The table lists the change in volume per atom and distance to the site's neighbours of 7 point defects in crystals that contain zinc, calculated with PET-OMat-S in UPET 0.3.1.

```
crystal	crystal structure	defect	change in volume (%)	mean distance to neighbours (Å)
ZnMoO4	P2/c	In-doped, cell of 24 atoms	2.336	2.1729
Zn2SeS	R3m	In-doped, cell of 28 atoms	2.533	2.5933
InGaZnO4	R3m	Pt-doped, cell of 28 atoms	-0.807	2.0891
Th2Zn	I4/mcm	25% Cd	2.615	2.8069
Zn2CdSe3	P3m1	Ga-doped, cell of 24 atoms	1.432	2.5567
TiZn	CsCl type	In-doped, cell of 32 atoms	1.220	2.8018
MgZnO2	Pmn2_1	12.5% Al, +2% biaxial strain in the (001) plane	0.467	1.8187
```

The largest distance to the site's neighbours in the table belongs to Th2Zn with 25% Cd, at 2.8069 Å, and the smallest to MgZnO2 with 12.5% Al, at 1.8187 Å. Where the change in volume per atom is larger, the distance to the site's neighbours is mostly larger too.

In-doped ZnMoO4 and In-doped TiZn go against this tendency. The change in volume per atom of In-doped ZnMoO4 is larger (2.336 % against 1.220 %), yet its distance to the site's neighbours is smaller: 2.1729 Å against 2.8018 Å. The 3 crystals that contain oxygen have a mean distance to the site's neighbours of 2.0269 Å, the others one of 2.6897 Å.